## Crystals that contain phosphorus: band gap and mean nearest-neighbour distance

Below you will find 7 crystals that contain phosphorus, each with its band gap and mean nearest-neighbour distance as calculated in VASP 6.6.1 with SCAN0.

```
crystal         structure  band gap (eV)  mean nearest-neighbour distance (Å)
CdGeP2              I-42d          2.628                                 2.38
AgAu2PSe4           I-42m          1.181                                 2.37
Li2AgPSe4           I-42m          3.353                                 2.33
Cu2AgPSe4           I-42m          2.402                                 2.32
Be2SiGeAs2P2           P1          2.169                                 2.21
Be2SiGeP4             I-4          2.381                                 2.19
BP            zinc blende          2.833                                 1.95
```

There is no clear pattern linking the band gap to the mean nearest-neighbour distance in these data. The mean nearest-neighbour distance ranges from 1.95 Å for BP up to 2.38 Å for CdGeP2.